### Crystals of two elements and their calculated Young's modulus and Poisson's ratio

The following table summarizes the Young's modulus and Poisson's ratio of 13 crystals of two elements, as calculated with VASP at the MS2 level.

| crystal | structure | Young's modulus (GPa) | Poisson's ratio |
|---|---|---|---|
| TaN | rock salt | 315.2 | 0.35 |
| InSb | zinc blende | 48.3 | 0.31 |
| SnSb | rock salt | 76.6 | 0.30 |
| PbSe | rock salt | 76.6 | 0.27 |
| HfN | rock salt | 419.1 | 0.26 |
| InN | rock salt | 245.6 | 0.26 |
| ScAl | CsCl type | 119.8 | 0.25 |
| GaN | wurtzite | 284.6 | 0.25 |
| GaN | rock salt | 388.6 | 0.24 |
| TaC | rock salt | 558.1 | 0.23 |
| TiN | rock salt | 500.7 | 0.23 |
| HfC | rock salt | 475.2 | 0.19 |
| ScN | rock salt | 411.8 | 0.19 |

On the whole, crystals with a higher Poisson's ratio are found to have a lower Young's modulus. A deviation is observed for TaN compared with PbSe. Its Poisson's ratio is higher (0.35 against 0.27), but its Young's modulus (315.2 GPa) is higher than that of PbSe (76.6 GPa).